**Calculated band gaps of crystals of two elements**

We start with 13 crystals of two elements. Their band gaps were calculated with HSE06 in VASP, and the table shows the results. The structures themselves come from an earlier relaxation with r2SCAN, not from the method used for the properties. Unlike the other columns, the mean atomic mass needs no calculation of this kind, since it is fixed by the formula.

| crystal | structure | band gap (eV) | mean atomic mass (u) |
|---|---|---|---|
| NiF2 | P4_2/mnm | 6.0 | 32 |
| ZrO2 | P4_2/mnm | 5.2 | 41 |
| SnO2 | P6_222 | 3.7 | 50 |
| ZrS2 | Fd-3m | 1.3 | 52 |
| Si2Sn | I4_1/amd | 0.6 | 58 |
| Si5Ge11 | P3m1 | 0.8 | 59 |
| La2O3 | R-3 | 5.0 | 65 |
| InO | I4/mmm | 1.6 | 65 |
| Ga2Se3 | Cc | 2.1 | 75 |
| HfS2 | Fd-3m | 1.4 | 81 |
| InAg3 | Cu3Au type | 0.0 | 110 |
| PdTe | NiAs type | 0.0 | 117 |
| PdTe2 | Pa-3 | 0.0 | 121 |

The band gap runs against the mean atomic mass here. In most pairs of crystals, the one with the higher mean atomic mass has the smaller band gap. One exception is worth pointing out: Ga2Se3 has a higher mean atomic mass than Si2Sn (75 u against 58 u), but its band gap is larger, 2.1 eV compared with 0.6 eV. The 4 crystals that contain oxygen have a mean band gap of 3.9 eV, while the rest average 1.4 eV.